### Band gap and electron affinity across films that contain cadmium

The table below lists the band gap and electron affinity of 6 films that contain cadmium. All values were calculated with MS2 in VASP. The crystal structures had been relaxed with r2SCAN before these calculations.

| crystal | crystal structure | film | band gap (eV) | electron affinity (eV) |
|---|---|---|---|---|
| CdHgSeS(11-20) | R3m | 8.5 Å | 1.252 | 4.52 |
| CdSe(110) | zinc blende | 6.6 Å | 1.748 | 4.02 |
| Zn2CdSeS2(100) | I-4m2 | 9.9 Å | 2.055 | 3.87 |
| CdPbTeSe(11-20) | R3m | 8.5 Å | 1.174 | 3.82 |
| Cd2SeS(11-20) | P3m1 | 4.2 Å | 2.542 | 3.64 |
| MgCdSeS(11-20) | P3m1 | 6.2 Å | 2.658 | 3.44 |

Crystals with a larger band gap tend to have a smaller electron affinity. The tendency does not hold for CdSe(110) and CdPbTeSe(11-20). Of the two, CdSe(110) has the larger band gap, at 1.748 eV compared with 1.174 eV. Its electron affinity, however, is larger: 4.02 eV compared with 3.82 eV. The electron affinity ranges from 3.44 eV for MgCdSeS(11-20) to 4.52 eV for CdHgSeS(11-20).